### Poisson's ratio, volume per atom and longitudinal speed of sound of crystals of space group Pm

This table lists the Poisson's ratio, volume per atom and longitudinal speed of sound of 9 crystals of space group Pm, calculated with PET-OMat-S in UPET.

| crystal | Poisson's ratio | volume per atom (Å³) | longitudinal speed of sound (km/s) |
|---|---|---|---|
| Mg2Zn2CdTe5 | 0.315 | 32.9 | 3.5 |
| Co2NiPdGe4 | 0.328 | 14.2 | 5.0 |
| Ni2Pt2Si3Ge | 0.321 | 14.2 | 5.0 |
| CoPdPt2Si4 | 0.315 | 14.3 | 5.3 |
| Mg2CdCuO4 | 0.392 | 13.2 | 5.5 |
| Ge2SnN4 | 0.277 | 14.0 | 5.8 |
| ZrNbW2Si4 | 0.288 | 15.4 | 5.9 |
| ScAl2InN4 | 0.288 | 12.7 | 7.6 |
| Mn3CoB4 | 0.237 | 8.2 | 8.2 |

Across the table, the Poisson's ratio mostly falls as the longitudinal speed of sound rises, though not in every case. One case that departs from this is Mg2CdCuO4, whose longitudinal speed of sound of 5.5 km/s exceeds the 3.5 km/s of Mg2Zn2CdTe5, while its Poisson's ratio of 0.392 is higher than the 0.315 of Mg2Zn2CdTe5. Within the table, the Poisson's ratio is highest for Mg2CdCuO4, at 0.392, and lowest for Mn3CoB4, at 0.237.